**Calculated lattice thermal conductivity at 300 K, maximum zone-centre phonon frequency without LO shift and volume per atom for crystals that contain aluminium**

Here we compare lattice thermal conductivity at 300 K, maximum zone-centre phonon frequency without LO shift and volume per atom for 8 crystals that contain aluminium. The values come from calculations with PBEsol, run in the unnamed code.

| crystal | structure | lattice thermal conductivity at 300 K (W/(m K)) | max. phonon at Γ, no LO shift (cm⁻¹) | volume per atom (Å³) |
|---|---|---|---|---|
| AlIn2Sb3 | P3m1 | 10.6 | 306 | 32.718 |
| AlGaIn2Sb4 | R3m | 10.9 | 309 | 31.694 |
| AlGa3Sb4 | P3m1 | 23.9 | 318 | 28.664 |
| AlGa2Sb2As | Imm2 | 21.7 | 324 | 26.576 |
| AlGaIn4As6 | P3m1 | 12.3 | 349 | 26.338 |
| Al3InAs4 | Pmm2 | 20.0 | 369 | 24.029 |
| Al3Ga2As5 | I-4m2 | 31.8 | 385 | 22.779 |
| AlIn2P3 | P3m1 | 30.5 | 426 | 23.653 |

Of all the crystals here, Al3Ga2As5 has the highest lattice thermal conductivity at 300 K. Its value is 31.8 W/(m K). The lowest lattice thermal conductivity at 300 K is that of AlIn2Sb3, 10.6 W/(m K). As a rule, a larger volume per atom goes with a lower lattice thermal conductivity at 300 K. Some crystals may not follow it. One exception is AlGa3Sb4 compared with AlGaIn4As6. The volume per atom of AlGa3Sb4 is larger (28.664 Å³ against 26.338 Å³). Its lattice thermal conductivity at 300 K, 23.9 W/(m K), is still higher than the 12.3 W/(m K) of AlGaIn4As6.